None of the values in this table are measured. The change in volume per atom, substitution energy and distance to the site's neighbours of these 13 lead-doped crystals come from PET-OMAD-S calculations carried out in UPET.

| crystal | crystal structure | defect | change in volume (%) | substitution energy (eV) | mean distance to neighbours (Å) |
|---|---|---|---|---|---|
| Ag2SiTe3 | Cmc2_1 | Pb-doped, cell of 36 atoms | 0.481 | 0.18 | 3.15 |
| Sc6FeSb2 | P-62m | Pb-doped, cell of 27 atoms | 0.589 | 1.18 | 3.03 |
| Ta3Sb | Pm-3n | Pb-doped, cell of 32 atoms | 0.482 | 1.53 | 2.96 |
| PtSn2 | fluorite | Pb-doped, cell of 24 atoms | 0.840 | 0.51 | 2.88 |
| LaZnAgAs2 | P3m1 | Pb-doped, cell of 30 atoms | 2.715 | 1.41 | 2.85 |
| InCuSe2 | P-4m2 | Pb-doped, cell of 32 atoms | 1.536 | 0.92 | 2.84 |
| AlGaSbAs | R3m | Pb-doped, cell of 28 atoms | 2.658 | 1.27 | 2.83 |
| Al3S4 | Fd-3m | Pb-doped, cell of 28 atoms | 4.334 | 1.51 | 2.77 |
| AlInAs2 | R3m | Pb-doped, −1.2% biaxial strain in the (0001) plane, cell of 28 atoms | 0.568 | 1.10 | 2.71 |
| AlGa5As6 | P3m1 | Pb-doped, cell of 36 atoms | 2.012 | 1.50 | 2.71 |
| TaP | WC type | Pb-doped, cell of 36 atoms | 2.727 | 5.05 | 2.70 |
| InAgO2 | R-3m | Pb-doped, cell of 28 atoms | 2.258 | 2.06 | 2.28 |
| GaInN2 | P-4m2 | Pb-doped, −0.5% biaxial strain in the (001) plane, cell of 32 atoms | 0.621 | 1.84 | 2.18 |

Compare distance to the site's neighbours and substitution energy and you find that the larger the distance to the site's neighbours, the lower the substitution energy, in most but not all cases. Pb-doped Ta3Sb and Pb-doped AlInAs2 run against this: Pb-doped Ta3Sb has the larger distance to the site's neighbours (2.96 Å against 2.71 Å), yet its substitution energy is higher (1.53 eV against 1.10 eV). The substitution energy runs from 0.18 eV for Pb-doped Ag2SiTe3 up to 5.05 eV for Pb-doped TaP.

All defects here are neutral. Their energies refer to atoms exchanged with the pure elements.